Table of maximum atomic spin moment and change in volume per atom for point defects in crystals that contain palladium

Using VASP 6.6.1 with PBE, we calculated the maximum atomic spin moment and change in volume per atom for 10 point defects in crystals that contain palladium. The table shows what came out.

| crystal | crystal structure | defect | max. spin moment of an atom (μB) | change in volume (%) |
|---|---|---|---|---|
| FePd | R-3m | 12.5% Mn | 3.62 | 1.0 |
| MnFe2Ni7Pd2 | Pm | 7.14% Al | 3.53 | 1.0 |
| PdPt | P4/mmm | 6.25% Fe, −0.75% biaxial strain in the (001) plane | 3.31 | -0.3 |
| LiCuPd2 | Heusler | Fe-doped, cell of 32 atoms | 3.19 | -0.5 |
| Fe3Ni4Pd4Pt | Pm | 25% Ag | 3.16 | 1.4 |
| Fe2Ni3PdRu2 | P4mm | 8.33% Ag | 2.87 | 1.9 |
| Fe3CoNiPd | Amm2 | 25% Pt | 2.81 | 0.1 |
| NiPd | P-3m1 | 16.7% Cu | 0.78 | -2.1 |
| Ni3Pd | Cu3Au type | 4.17% Au | 0.71 | 1.8 |
| CoPdO2 | R-3m | 25% N | 0.37 | -0.3 |

The change in volume per atom spans from -2.1 % for NiPd with 16.7% Cu to 1.9 % for Fe2Ni3PdRu2 with 8.33% Ag. In this table the maximum atomic spin moment and the change in volume per atom are not related in any clear way.